Here are the minimum optical phonon frequency and maximum zone-centre phonon frequency without LO shift of 6 crystals of space group Amm2 that contain tin, as obtained from GFN1-xTB calculations with tblite. The calculations do not produce the mean atomic mass. It is taken from the formula.

| crystal | min. optical phonon at Γ (cm⁻¹) | mean atomic mass (u) | max. phonon at Γ, no LO shift (cm⁻¹) |
|---|---|---|---|
| Ge4Sn3Pb | 22.9 | 107 | 219.26 |
| Ge7Sn | 35.0 | 78 | 239.66 |
| Si3Ge4Sn | 35.1 | 62 | 338.42 |
| Si5Sn | 48.6 | 43 | 482.86 |
| Si3SnC4 | 139.9 | 31 | 812.32 |
| GeSnC14 | 180.6 | 22 | 1234.56 |

There is no exception: the crystals stand in the same order by maximum zone-centre phonon frequency without LO shift as by minimum optical phonon frequency. Of all entries, GeSnC14 has the highest minimum optical phonon frequency (180.6 cm⁻¹), while the minimum optical phonon frequency of Ge4Sn3Pb is lowest (22.9 cm⁻¹).